## Table of density, mean nearest-neighbour distance and maximum atomic spin moment for crystals that contain nickel

For 8 crystals that contain nickel, the density, mean nearest-neighbour distance and maximum atomic spin moment given here were calculated with PBE, using the unnamed plane-wave code.

```
crystal	structure	density (g/cm³)	mean nearest-neighbour distance (Å)	max. spin moment of an atom (μB)
MnFeCoNi2	Pm	8.3	2.48	3.01
Fe14CoNiN4	I4/mmm	7.4	2.04	2.97
FeCoNi6	P4/mmm	8.8	2.49	2.87
MnFe3CoNi3	P-4m2	8.3	2.49	2.75
Mn2NiSn	Ama2	8.6	2.51	2.70
Co2Ni3Cu2	R3m	8.9	2.49	1.77
Co2NiRu3	P4/mmm	10.6	2.53	1.47
FeNi2B3	C2/m	7.1	1.96	0.71
```

In general, the density tends to be higher where the mean nearest-neighbour distance is larger, though not in every case. Not every pair follows the pattern. For Mn2NiSn and Co2Ni3Cu2, the mean nearest-neighbour distances are 2.51 Å and 2.49 Å, so Mn2NiSn has the larger mean nearest-neighbour distance, yet the densities are 8.6 g/cm³ and 8.9 g/cm³, and the density of Mn2NiSn is the lower one. Mn2NiSn and Co2NiRu3 have nearly the same mean nearest-neighbour distance, 2.51 Å and 2.53 Å, but clearly different densities, 8.6 g/cm³ and 10.6 g/cm³.